Calculated values of the layer spacing and mean nearest-neighbour distance are reported for 13 sheets that contain bismuth. All calculations were performed with SevenNet 0.13.0 at the SevenNet-0+D3(BJ) level.

| crystal | form | layer spacing (Å) | mean nearest-neighbour distance (Å) |
|---|---|---|---|
| Bi2Te3 | turned 180°, Te over Bi | 10.2793 | 3.095 |
| BiI3 | 2 layers | 6.9342 | 3.092 |
| Bi3SbTe6 | 2 layers | 10.1708 | 3.060 |
| BiSbTe3 | 3 layers | 10.1097 | 3.057 |
| YBiTe3 | 2 layers | 10.2413 | 3.046 |
| Bi2Sb2Te5Se | 3 layers | 10.0685 | 3.025 |
| InBiTe3 | 2 layers | 9.9324 | 3.002 |
| BiSbTe2Se | 2 layers | 9.9410 | 2.977 |
| InBi2SbTe4S2 | 3 layers | 9.7641 | 2.870 |
| BiSbSe3 | 2 layers | 9.4406 | 2.863 |
| LaBiI2O2 | 2 layers | 9.1559 | 2.721 |
| BiSbS3 | 3 layers | 9.0822 | 2.647 |
| BiSe2 | 2 layers | 4.8299 | 2.631 |

- In most cases, the layer spacing is larger where the mean nearest-neighbour distance is larger.
- This tendency is not followed by BiI3 and BiSbTe2Se. Although the mean nearest-neighbour distance of BiI3 is larger (3.092 Å against 2.977 Å), its layer spacing of 6.9342 Å is smaller than the 9.9410 Å of BiSbTe2Se.
- BiSbS3 and BiSe2 have nearly the same mean nearest-neighbour distance (2.647 Å and 2.631 Å) but clearly different layer spacings (9.0822 Å and 4.8299 Å).